## Elemental crystals: calculated volume per atom and density

This section collects the volume per atom and density of 10 elemental crystals. Every value was obtained from PBE+D4 calculations carried out in VASP 6.6.1.

| crystal | structure | volume per atom (Å³) | density (g/cm³) |
|---|---|---|---|
| C | diamond | 5.63 | 3.5 |
| Al | P-1 | 15.83 | 2.8 |
| Ga | Pm-3m | 18.70 | 6.2 |
| Sb | I4/mmm | 26.25 | 7.7 |
| Re | P6_3/mmc | 14.65 | 21.1 |
| Zn | hcp | 14.48 | 7.5 |
| Ge | diamond | 23.09 | 5.2 |
| Te | Cmmm | 30.22 | 7.0 |
| Se | P3_121 | 24.45 | 5.4 |
| Si | Cccm | 20.32 | 2.3 |

Of the crystals listed, Te has the largest volume per atom (30.22 Å³), while the smallest volume per atom belongs to C (5.63 Å³). The volume per atom and the density do not appear to be related in any consistent way for these crystals. Density follows directly from two quantities: the mean atomic mass and the volume per atom. Dividing the first, in u, by the second, in Å³, and multiplying by 1.6605 yields the density in g/cm³. Re and Zn have almost the same volume per atom, 14.65 Å³ and 14.48 Å³, yet their values of the density differ clearly, at 21.1 g/cm³ and 7.5 g/cm³.